Calculations with PBEsol in ABINIT give the formation energy and band gap for the 9 crystals of four elements in the table below. The mean atomic mass is fixed by the composition, so it is given here without any calculation.

```
crystal     structure  formation energy (eV/atom)  mean atomic mass (u)  band gap (eV)
TaWMoP3           P-6                     -0.7617                 92.28            0.0
HfTiMo2Si4         Pm                     -0.6004                 66.32            0.0
NaTa2AgO6        Amm2                     -2.3618                 58.88            2.2
AlGaCdS4          I-4                     -0.8412                 48.19            2.4
ScGaIn2O6          R3                     -2.1551                 44.03            2.4
Al2BAs2P         P3m1                     -0.1728                 40.93            0.6
CsNaGeF6        F-43m                     -2.7052                 38.06            5.8
Sc4GaInN6          Cm                     -1.3259                 37.37            1.2
NaH2ClO          Cmcm                     -1.4008                 15.29            5.1
```

The formation energy ranges from -2.7052 eV/atom for CsNaGeF6 up to -0.1728 eV/atom for Al2BAs2P. If we compare two crystals, the one with the higher formation energy will in most cases have the smaller band gap. NaH2ClO and NaTa2AgO6 go against this. Although NaH2ClO has the higher formation energy of the two (-1.4008 eV/atom and -2.3618 eV/atom), its band gap of 5.1 eV is larger than the 2.2 eV of NaTa2AgO6. The mean formation energy is -2.1559 eV/atom for the 3 crystals that contain sodium and -0.9762 eV/atom for all the others.